Point defects in crystals that contain tellurium, calculated maximum shift of a host atom, defect formation energy and gap between filled and empty levels

Below are maximum shift of a host atom, defect formation energy and gap between filled and empty levels of 12 point defects in crystals that contain tellurium. All values were calculated with r2SCAN in VASP.

```
crystal,crystal structure,defect,max. shift of a host atom (Å),defect formation energy (eV),gap between filled and empty levels (eV)
GeSb2Te4,–,"Ge-on-Te antisite (next to 3 Sb), sheet, cell of 28 atoms",0.3,1.446,0.00
RuTe2,Pa-3,"Li interstitial, cell of 25 atoms",0.3,0.822,0.00
Ge4Te3S,Pm,"Te-on-Ge antisite (site 4 of 4), cell of 32 atoms",0.6,1.069,0.00
Ge2Sn4Te3Se3,P3m1,"Sn vacancy (site 2 of 4), cell of 35 atoms",0.3,0.694,0.00
Sn3Te2S,P-3m1,"Te-on-S antisite, cell of 24 atoms",0.1,0.390,0.00
GeSn2Te2Se,P3m1,"Ge-on-Sn antisite (next to 6 Te), cell of 24 atoms",0.1,0.438,0.45
Ga7Te10,R32,"Te vacancy (site 1 of 5), cell of 33 atoms",0.4,2.291,0.50
Zn2TeS,R3m,"Zn-on-Te antisite, cell of 28 atoms",0.4,3.015,0.79
BiSbTe3,–,"Bi-on-Sb antisite, sheet, cell of 20 atoms",0.1,-0.323,1.10
CsRbTeSe4,Cm,"Te-on-Se antisite (site 1 of 2), cell of 28 atoms",0.1,0.225,1.22
AlInCdTe4,I-4,"Al-on-In antisite, cell of 35 atoms",0.2,-0.209,1.89
CaTeO4,I4_1/a,"O vacancy, cell of 23 atoms",0.3,1.321,2.78
```

Defect formation energy tends to be higher where maximum shift of a host atom is larger. One exception: the maximum shift of a host atom of the Al-on-In antisite in AlInCdTe4 is larger than that of the Ge-on-Sn antisite in GeSn2Te2Se, 0.2 Å against 0.1 Å, yet its defect formation energy, -0.209 eV, is lower than 0.438 eV.

The Te-on-Ge antisite in Ge4Te3S and the Ge-on-Te antisite in GeSb2Te4 give another counterexample. The maximum shift of a host atom of the Te-on-Ge antisite in Ge4Te3S, 0.6 Å, is larger than the 0.3 Å of the Ge-on-Te antisite in GeSb2Te4, while the defect formation energy of the Te-on-Ge antisite in Ge4Te3S, 1.069 eV, is lower than the 1.446 eV of the Ge-on-Te antisite in GeSb2Te4. Defect formation energy is highest for the Zn-on-Te antisite in Zn2TeS (3.015 eV) and lowest for the Bi-on-Sb antisite in BiSbTe3 (-0.323 eV).

Neutral defects only. Energies assume exchange of atoms with the pure elements.